This table summarizes surface energy, band gap and mean nearest-neighbour distance of 12 films that contain indium, as computed at the PBEsol level with VASP.

| crystal | crystal structure | film | surface energy (J/m²) | band gap (eV) | mean nearest-neighbour distance (Å) |
|---|---|---|---|---|---|
| InAgSe2(11-20) | P3m1 | 6.4 Å | 0.23 | 0.8 | 2.5458 |
| GaInBi2(001) | P-4m2 | 9.6 Å | 0.30 | 0.0 | 2.9757 |
| InBi(110) | zinc blende | 9.5 Å | 0.32 | 0.2 | 2.8994 |
| AlIn2Sb3(100) | I-4m2 | 6.8 Å | 0.53 | 0.0 | 2.7545 |
| AlInAs2(11-20) | R3m | 4.2 Å | 0.54 | 1.7 | 2.4758 |
| AlGaInSb3(11-20) | P3m1 | 6.6 Å | 0.54 | 0.0 | 2.6845 |
| InS(001) | Pnnm | 5.9 Å | 0.65 | 0.7 | 2.4310 |
| Ba3In2O6(101) | I4/mmm | 8.2 Å | 0.69 | 1.1 | 2.2340 |
| Ca2In(010) | Pnma | 10.6 Å | 0.72 | 0.0 | 3.2774 |
| InN(001) | rock salt | 4.6 Å | 0.92 | 0.0 | 2.2941 |
| In2O3(0001) | R-3c | 7.2 Å | 1.14 | 1.6 | 2.0680 |
| Sc2InN3(10-10) | P-3m1 | 11.1 Å | 2.91 | 0.3 | 2.1218 |

In general, surface energy falls as mean nearest-neighbour distance rises in this set. For Ca2In(010) and InAgSe2(11-20), the trend is reversed: 3.2774 Å against 2.5458 Å in mean nearest-neighbour distance, but 0.72 J/m² against 0.23 J/m² in surface energy, so the surface energy of Ca2In(010) is higher. Surface energies range from 0.23 J/m² for InAgSe2(11-20) to 2.91 J/m² for Sc2InN3(10-10).